This table holds 8 crystals of four elements. For each one it gives the density, volume per atom and maximum zone-centre phonon frequency without LO shift, as calculated with PBEsol in VASP 6.6.1.

```
crystal,density (g/cm³),volume per atom (Å³),"max. phonon at Γ, no LO shift (cm⁻¹)"
Ca2Si2As3Br3 (Cm),3.720,26.8,390.74
Rb2GaInSe4 (I-42m),4.872,28.6,247.73
Zn2Cd2TeS3 (R3m),5.026,23.9,325.61
Sc2Al2InN5 (Immm),5.211,10.5,718.04
Ga2InSb2As (Imm2),5.581,28.5,248.22
ZrGe2SnO6 (P4/mmm),5.632,13.3,810.76
AlGaCu2O4 (Pnnm),5.723,10.4,773.30
Al3CoNiRu (P4mm),6.840,12.1,393.28
```

As a rule, the volume per atom is smaller where the maximum zone-centre phonon frequency without LO shift is higher. The rule does not always hold. Compare ZrGe2SnO6 and Sc2Al2InN5: maximum zone-centre phonon frequency without LO shift 810.76 cm⁻¹ and 718.04 cm⁻¹, volume per atom 13.3 Å³ and 10.5 Å³. Here the crystal with the higher maximum zone-centre phonon frequency without LO shift has the larger volume per atom, against the trend.